Results for crystals of space group P4_2/mmc: density of states near the Fermi level and Fermi velocity

This table contains density of states near the Fermi level and Fermi velocity of 6 crystals of space group P4_2/mmc, computed at the SCAN level with GPAW. The geometries used here were obtained from an earlier relaxation with PBEsol. The mean atomic mass was obtained from the formula, not from the calculations.

\begin{tabular}{lrrr}
\hline
crystal & mean atomic mass (u) & DOS within 0.2 eV of the Fermi level (states/eV per atom) & mean Fermi velocity (×10⁵ m/s) \\
\hline
SnH & 59.86 & 0.28 & 12.624 \\
CuS & 47.80 & 0.38 & 6.394 \\
NiH & 29.85 & 0.43 & 3.795 \\
ZrH & 46.12 & 0.47 & 3.951 \\
MoH & 48.48 & 0.48 & 5.366 \\
CuO & 39.77 & 0.54 & 3.016 \\
\hline
\end{tabular}

Of the listed crystals, SnH has the highest Fermi velocity, at 12.624 ×10⁵ m/s, and CuO the lowest, at 3.016 ×10⁵ m/s. Where the mean atomic mass is higher, the Fermi velocity is usually higher too. Not all crystals follow this pattern. For MoH, the mean atomic mass is 48.48 u and thus higher than the 47.80 u of CuS, while the Fermi velocity of MoH (5.366 ×10⁵ m/s) is lower than that of CuS (6.394 ×10⁵ m/s).